Calculated values (rev-vdW-DF2, VASP) of the density and formation energy are listed for 11 crystals that contain arsenic.

```
crystal             density (g/cm³)  formation energy (eV/atom)
AlB3As2N2 (Pmm2)                3.6                       -0.04
InB5As6 (Amm2)                  4.3                        0.59
Ga2AsBr (R3m)                   4.3                       -0.33
Mn2As3P2Br2Cl (Cm)              4.4                       -0.25
AlB4As5 (R3m)                   4.7                        0.03
Ge2AsF (Pmn2_1)                 4.8                       -0.66
SiAsI (P3m1)                    5.0                       -0.05
Sb3AsSeS2 (Cm)                  5.1                       -0.06
As4Se3 (R-3m)                   5.6                       -0.09
Ga2B3SbAs6 (P3m1)               5.8                        0.24
Sb4As2Te3Se (Cm)                6.3                       -0.07
```

Density and formation energy appear unrelated in these data. For the 3 crystals that contain antimony, the density averages 5.7 g/cm³. For the remaining crystals it averages 4.6 g/cm³. Some of these crystals exist only on paper, and calculations of this kind do not show which of them can be made.